Calculated with LDA in VASP, the surface energy and band gap of 9 films with (110) faces that contain selenium are collected in the table below.

| crystal | crystal structure | film | surface energy (J/m²) | band gap (eV) |
|---|---|---|---|---|
| GaCuSe2(110) | I-42d | 3.9 Å | 0.47 | 1.87 |
| SnSeS(110) | I4_1md | 7.9 Å | 0.42 | 0.63 |
| Cd2SeS(110) | P4/mmm | 8.2 Å | 0.43 | 0.00 |
| ZnSe(110) | zinc blende | 5.9 Å | 0.55 | 1.82 |
| PbSe(110) | rock salt | 10.7 Å | 0.58 | 0.00 |
| Sb4Te5Se(110) | C2/m | 14.2 Å | 0.45 | 0.15 |
| K2Se3(110) | Cmc2_1 | 17.9 Å | 0.30 | 0.78 |
| BeSe(110) | zinc blende | 5.4 Å | 0.77 | 1.63 |
| LaSe(110) | rock salt | 6.3 Å | 1.09 | 0.00 |

Across this set, the band gap does not follow the surface energy in any clear way.